I run r2SCAN calculations in the unnamed code for 9 point defects in crystals that contain bismuth, and the table shows the resulting defect formation energy, maximum gap near the Fermi level and outward shift of the neighbours.

\begin{tabular}{lrrrrr}
\hline
crystal & crystal structure & defect & defect formation energy (eV) & max. gap near the Fermi level (eV) & mean outward shift of neighbours (Å) \\
\hline
Bi5SbTe9 & – & Bi-on-Te antisite (site 7 of 9), sheet, cell of 30 atoms & 1.28 & 0.99 & -0.097 \\
AgBiAsI & R3m & Bi-on-I antisite, cell of 28 atoms & 1.95 & 0.47 & -0.172 \\
SrAgBiSe3 & P2\_1/m & Se vacancy (next to 1 Ag, 2 Bi and 3 Sr), cell of 23 atoms & 2.08 & 1.37 & -0.107 \\
Ba2TaBiO6 & R-3 & Bi-on-Ta antisite, cell of 40 atoms & 7.69 & 0.32 & 0.118 \\
LaBiTeO2 & I4mm & Bi-on-La antisite, cell of 25 atoms & 5.78 & 1.14 & -0.046 \\
Bi2SO2 & I4/mmm & S vacancy, cell of 24 atoms & 3.12 & 1.01 & 0.017 \\
ZrAg3Bi3S8 & R-3m & Ag-on-Bi antisite, cell of 30 atoms & 1.54 & 1.04 & -0.068 \\
Mg2BiSb3O12 & Cmm2 & Mg vacancy (site 1 of 2), cell of 35 atoms & 10.69 & 0.69 & 0.054 \\
LaBi2IO4 & P4/mmm & I vacancy, cell of 31 atoms & 2.55 & 1.38 & 0.006 \\
\hline
\end{tabular}

The Mg vacancy in Mg2BiSb3O12 has the highest defect formation energy in the table, 10.69 eV, and the Bi-on-Te antisite in Bi5SbTe9 the lowest, 1.28 eV. Crystals with a higher defect formation energy mostly have a larger outward shift of the neighbours as well, though not without exception.

Compare the Bi-on-I antisite in AgBiAsI with the Bi-on-Te antisite in Bi5SbTe9. The defect formation energy is 1.95 eV for the Bi-on-I antisite in AgBiAsI and 1.28 eV for the Bi-on-Te antisite in Bi5SbTe9. The outward shift of the neighbours is −0.172 Å and −0.097 Å. So the Bi-on-I antisite in AgBiAsI has the higher defect formation energy and yet the smaller outward shift of the neighbours. The Se vacancy in SrAgBiSe3 and the Ag-on-Bi antisite in ZrAg3Bi3S8 break the trend too: the Se vacancy in SrAgBiSe3 has the higher defect formation energy (2.08 eV against 1.54 eV), yet its outward shift of the neighbours of −0.107 Å is smaller than the −0.068 Å of the Ag-on-Bi antisite in ZrAg3Bi3S8. The crystals that contain oxygen (5 of them) have a mean defect formation energy of 5.97 eV, the others one of 1.71 eV. Each defect is neutral, and its energy is for atoms exchanged with the pure elements.